### Calculated Fermi velocity, band gap, minimum optical phonon frequency and density of states near the Fermi level of crystals that contain gallium

Calculations with VASP 6.6.1 at the PBEsol level furnish the Fermi velocity, band gap, minimum optical phonon frequency and density of states near the Fermi level of the 15 crystals that contain gallium collected in the following table.

```
crystal   structure  mean Fermi velocity (×10⁵ m/s)  band gap (eV)  min. optical phonon at Γ (cm⁻¹)  DOS within 0.2 eV of the Fermi level (states/eV per atom)
GaRu3         Fm-3m                            2.31           0.00                              183                                                      0.891
Ga3W         I4/mmm                            3.55           0.00                              107                                                      0.722
SrAlGa        P-6m2                            4.69           0.00                               92                                                      0.538
NbGa2        P6/mmm                            4.58           0.00                               82                                                      0.518
GaFe2Pt       F-43m                            4.15           0.00                              175                                                      0.503
MnGa         P4/mmm                            5.17           0.00                              198                                                      0.469
GaSbAsP        Pmm2                            5.52           0.00                               36                                                      0.467
Ga2PtRh      P4/mmm                            5.56           0.00                               74                                                      0.441
KGaHg2        F-43m                            8.69           0.00                               56                                                      0.430
AlGaIrRu       P4mm                            5.57           0.00                              111                                                      0.402
GaIn2     CdI2 type                           13.27           0.00                               22                                                      0.385
GaInSb2        C222                           10.84           0.00                               23                                                      0.383
GaSb          I-4m2                           12.24           0.00                               53                                                      0.383
Li2GaPd       F-43m                            8.59           0.00                              159                                                      0.359
Ga2Cu     CdI2 type                           10.93           0.00                               77                                                      0.263
```

There is a general tendency for the minimum optical phonon frequency to be lower in those crystals whose Fermi velocity is higher. Compare MnGa with Ga3W: the Fermi velocity is higher for MnGa (5.17 ×10⁵ m/s, against 3.55 ×10⁵ m/s), whereas the minimum optical phonon frequency is higher (198 cm⁻¹, against 107 cm⁻¹). GaSbAsP and AlGaIrRu have almost the same Fermi velocity (5.52 ×10⁵ m/s and 5.57 ×10⁵ m/s), but clearly different minimum optical phonon frequencies: 36 cm⁻¹ and 111 cm⁻¹. The extremes of minimum optical phonon frequency are found in MnGa (198 cm⁻¹) and GaIn2 (22 cm⁻¹).